Calculated density of states near the Fermi level, surface energy and mean nearest-neighbour distance for films that contain platinum

Let's start with the table. It has 15 films that contain platinum, and the density of states near the Fermi level, surface energy and mean nearest-neighbour distance for each come from calculations with LDA in VASP 6.6.1.

| crystal | crystal structure | film | DOS within 0.2 eV of the Fermi level (states/eV per atom) | surface energy (J/m²) | mean nearest-neighbour distance (Å) |
|---|---|---|---|---|---|
| NiPt(11-20) | R-3m | 5.3 Å | 1.93 | 2.6 | 2.4676 |
| PtBi(11-20) | NiAs type | 4.3 Å | 0.47 | 0.6 | 2.6898 |
| CdNiPt2(010) | C2/m | 8.3 Å | 1.43 | 2.1 | 2.5619 |
| Ni3CuPt2(001) | P2/m | 12.5 Å | 1.77 | 2.0 | 2.4939 |
| Ni2PdPtSi2(11-20) | P3m1 | 3.9 Å | 0.68 | 1.8 | 2.2806 |
| InPt2As(100) | Pmn2_1 | 3.7 Å | 0.64 | 1.0 | 2.5014 |
| NiPtSi2(100) | Pmn2_1 | 3.5 Å | 0.73 | 1.7 | 2.3392 |
| PtIrGe2(100) | Pmn2_1 | 7.3 Å | 0.57 | 1.9 | 2.4261 |
| PdPtSi2(100) | Pmn2_1 | 3.5 Å | 0.65 | 1.5 | 2.3958 |
| PtSn2(111) | fluorite | 3.8 Å | 0.71 | 0.8 | 2.7446 |
| PtSn4(001) | Ccce | 6.4 Å | 0.47 | 0.8 | 2.6273 |
| PtMo(001) | Pmma | 14.7 Å | 0.79 | 2.6 | 2.6861 |
| PtIr(10-10) | R-3m | 5.5 Å | 1.56 | 2.7 | 2.6079 |
| CuPtSn2(10-10) | P-3m1 | 3.5 Å | 0.44 | 1.0 | 2.5794 |
| PdPt(100) | P4/nmm | 8.2 Å | 2.05 | 2.4 | 2.6549 |

The density of states near the Fermi level spans from 0.44 states/eV per atom for CuPtSn2(10-10) up to 2.05 states/eV per atom for PdPt(100). A crystal with a higher surface energy here usually also has a higher density of states near the Fermi level, though it isn't a strict rule. Against the trend, PtIrGe2(100) has a higher surface energy than PtSn2(111), 1.9 J/m² against 0.8 J/m², and a density of states near the Fermi level that is lower, 0.57 states/eV per atom against 0.71 states/eV per atom. We can write down one more exception with PtMo(001) and Ni3CuPt2(001). The surface energy is higher for PtMo(001), 2.6 J/m² compared with 2.0 J/m² for Ni3CuPt2(001). For density of states near the Fermi level, though, the value of PtMo(001), 0.79 states/eV per atom, is lower than the value of Ni3CuPt2(001), 1.77 states/eV per atom. For the density of states near the Fermi level, the 3 crystals that contain tin give a mean of 0.54 states/eV per atom, and all the others a mean of 1.11 states/eV per atom.